**Calculated elastic constant C13, elastic constant C12, elastic constant C44 and maximum zone-centre phonon frequency without LO shift of crystals that contain selenium**

In this section we turn to 12 crystals that contain selenium, whose elastic constant C13, elastic constant C12, elastic constant C44 and maximum zone-centre phonon frequency without LO shift were calculated with PET-OMat-S using UPET and are set out in the table below.

```
crystal             C13 (GPa)  C12 (GPa)  C44 (GPa)  max. phonon at Γ, no LO shift (cm⁻¹)
ZnPb2TeSe2 (P-3m1)         36      58.12       15.7                                 141.7
CdPbSe2 (P4/mmm)           18      45.86       16.9                                 109.9
Mg2Zn2SeS3 (P3m1)          36      45.40       18.0                                 385.0
BeAg2SnSe4 (I-4)           42      43.78       22.4                                 445.6
InCuSe2 (R3m)              26      41.72       14.3                                 218.0
Zn4Hg4SeS7 (P3m1)          38      40.83       20.7                                 313.6
Zn6Te3SeS2 (P31m)          28      40.08       18.4                                 278.9
Ge5TeSe2S2 (R-3m)          41      39.52       39.9                                 233.9
Hg4Se3S (P3m1)             29      35.73       13.2                                 227.8
Al2CuAsSe2 (I-4m2)         51      29.57       41.9                                 382.4
Be4CdSe5 (I-4m2)           46      22.35       44.7                                 567.7
GeSn2Te2Se (P-3m1)         35      20.21       40.9                                 149.0
```

A tendency can be seen between the two properties, in that a higher elastic constant C13 usually comes with a higher maximum zone-centre phonon frequency without LO shift. The tendency does not hold everywhere. Compared with Zn6Te3SeS2, ZnPb2TeSe2 has the higher elastic constant C13 (36 GPa against 28 GPa) but a maximum zone-centre phonon frequency without LO shift that is lower, 141.7 cm⁻¹ against 278.9 cm⁻¹. Another departure occurs between Ge5TeSe2S2 and Mg2Zn2SeS3. Here Ge5TeSe2S2 combines the higher elastic constant C13, 41 GPa as against 36 GPa, with a maximum zone-centre phonon frequency without LO shift of 233.9 cm⁻¹ that is lower than that of Mg2Zn2SeS3 (385.0 cm⁻¹). Among these crystals the maximum zone-centre phonon frequency without LO shift is highest for Be4CdSe5, at 567.7 cm⁻¹, and lowest for CdPbSe2, at 109.9 cm⁻¹.